Calculated values of Young's modulus, Debye temperature and volume per atom for crystals of three elements

Using PBEsol in GPAW, we calculated the Young's modulus, Debye temperature and volume per atom of 8 crystals of three elements, which the table below summarizes.

```
crystal                    Young's modulus (GPa)  elastic Debye temperature (K)  volume per atom (Å³)
Pb2SeS (P4/mmm)                               77                            215                  27.0
AlInO3 (cubic perovskite)                    231                            579                  10.0
AlNiCu2 (P2/m)                               139                            384                  11.7
CdSiP2 (I-42d)                               105                            384                  20.9
TaAgO3 (cubic perovskite)                    240                            458                  12.4
Ca2PbN2 (I4/mmm)                             148                            404                  17.1
NaMnH3 (cubic perovskite)                     85                            552                  10.1
HfWC (P3m1)                                  302                            385                  13.8
```

The largest volume per atom in the set belongs to Pb2SeS, at 27.0 Å³, while AlInO3 has the smallest volume per atom, at 10.0 Å³. A larger volume per atom is, in most cases, accompanied by a lower Debye temperature. Ca2PbN2 departs from this trend. Its volume per atom is larger than that of AlNiCu2 (17.1 Å³ against 11.7 Å³), yet its Debye temperature is higher (404 K against 384 K).